A table of Poisson's ratio, Young's modulus, longitudinal speed of sound and mean nearest-neighbour distance for crystals of space group F-43m

This table collects calculated values for 6 crystals of space group F-43m. The properties shown are Poisson's ratio, Young's modulus, longitudinal speed of sound and mean nearest-neighbour distance, and every value comes from PBEsol calculations in GPAW.

| crystal | Poisson's ratio | Young's modulus (GPa) | longitudinal speed of sound (km/s) | mean nearest-neighbour distance (Å) |
|---|---|---|---|---|
| LuInCuAu | 0.3722 | 84.50 | 3.49 | 2.88 |
| Li2AlPd | 0.2997 | 89.08 | 5.22 | 2.62 |
| HfInFeCo | 0.2674 | 256.54 | 5.23 | 2.66 |
| BaSrZrTiO6 | 0.2540 | 255.92 | 7.32 | 2.16 |
| TiAlFeCo | 0.2347 | 331.86 | 7.65 | 2.49 |
| Mg4TiSnO8 | 0.2909 | 194.77 | 7.76 | 1.95 |

As a rule, crystals with a larger mean nearest-neighbour distance have a lower longitudinal speed of sound, though the rule does not hold in every case. One exception is given by HfInFeCo and Li2AlPd, with values of mean nearest-neighbour distance of 2.66 Å and 2.62 Å and values of longitudinal speed of sound of 5.23 km/s and 5.22 km/s. Here the crystal with the larger mean nearest-neighbour distance, HfInFeCo, has the higher longitudinal speed of sound. The mean nearest-neighbour distance spans a range from 1.95 Å for Mg4TiSnO8 up to 2.88 Å for LuInCuAu. These are the smallest and largest values in the table.